### Point defects in crystals that contain arsenic: change in volume per atom and density of states near the Fermi level

This table summarizes calculated values of change in volume per atom and density of states near the Fermi level for 14 point defects in crystals that contain arsenic. Each value comes from r2SCAN, as implemented in the unnamed code.

| crystal | crystal structure | defect | change in volume (%) | DOS within 0.4 eV of the Fermi level (states/eV per atom) |
|---|---|---|---|---|
| Ga4SbAs2N | Pmm2 | Cd-doped, cell of 32 atoms | 0.92 | 0.07 |
| Y4ScAs5 | I4/m | Hf-doped, cell of 40 atoms | -0.48 | 0.11 |
| Ga2AsN | R3m | Si-doped, cell of 28 atoms | -0.88 | 0.13 |
| ZnSiAs2 | R3m | 14.3% Ga | 0.46 | 0.15 |
| Zr2As3P | Pm | 6.25% Hf | -0.13 | 0.16 |
| CuAsS | Pnma | Ni-doped, cell of 24 atoms | -1.14 | 0.17 |
| SrCu4As2 | R-3m | 7.14% S | 0.25 | 0.20 |
| Ta2AsP | Imm2 | 10% Hf | 1.29 | 0.23 |
| NbSiAs | P4/nmm | Pb-doped, cell of 24 atoms | 2.30 | 0.24 |
| BaCu4As2 | R-3m | S-doped, cell of 28 atoms | -0.65 | 0.24 |
| ThSc3As4 | Pm-3m | 6.25% Sn | 1.23 | 0.26 |
| GaNiPdAs | Pmn2_1 | Ag-doped, cell of 32 atoms | 0.88 | 0.34 |
| SrNiAgAs2 | I-4m2 | 25% P, +2% biaxial strain in the (001) plane | -2.00 | 0.35 |
| InAs | rock salt | 12.5% Si | -0.10 | 0.48 |

Among these crystals, InAs with 12.5% Si has the highest density of states near the Fermi level, at 0.48 states/eV per atom, while Cd-doped Ga4SbAs2N has the lowest, at 0.07 states/eV per atom. There is no evident connection here between the change in volume per atom and the density of states near the Fermi level.